### Calculated maximum shift of a host atom, maximum gap near the Fermi level and defect formation energy for point defects in crystals that contain antimony

This table holds maximum shift of a host atom, maximum gap near the Fermi level and defect formation energy of 6 point defects in crystals that contain antimony. Each value is an r2SCAN+D4 result from the unnamed code.

| crystal | crystal structure | defect | max. shift of a host atom (Å) | max. gap near the Fermi level (eV) | defect formation energy (eV) |
|---|---|---|---|---|---|
| Al2SbP | R3m | F interstitial, cell of 29 atoms | 0.4 | 0.90 | −3.405 |
| BiSb3Te4S2 | R3m | Bi-on-Te antisite (site 3 of 4), cell of 30 atoms | 0.3 | 0.92 | 1.072 |
| Ga4SbAsP2 | I-4 | Ga-on-As antisite, cell of 40 atoms | 0.2 | 0.87 | 2.227 |
| CdSbS2Br | C2/m | Br vacancy, cell of 29 atoms | 0.3 | 1.82 | 3.139 |
| Ba2BiSbCl2O4 | Amm2 | O vacancy, cell of 29 atoms | 0.2 | 2.02 | 4.144 |
| Ba2LaSbO6 | R-3 | Sb vacancy, cell of 39 atoms | 0.3 | 4.38 | 14.086 |

The defect formation energy ranges from −3.405 eV for the F interstitial in Al2SbP to 14.086 eV for the Sb vacancy in Ba2LaSbO6. As a rule, where the maximum gap near the Fermi level is larger, the defect formation energy is higher too. Against the trend, the F interstitial in Al2SbP has a larger maximum gap near the Fermi level than the Ga-on-As antisite in Ga4SbAsP2, 0.90 eV against 0.87 eV, and a defect formation energy that is lower, −3.405 eV against 2.227 eV.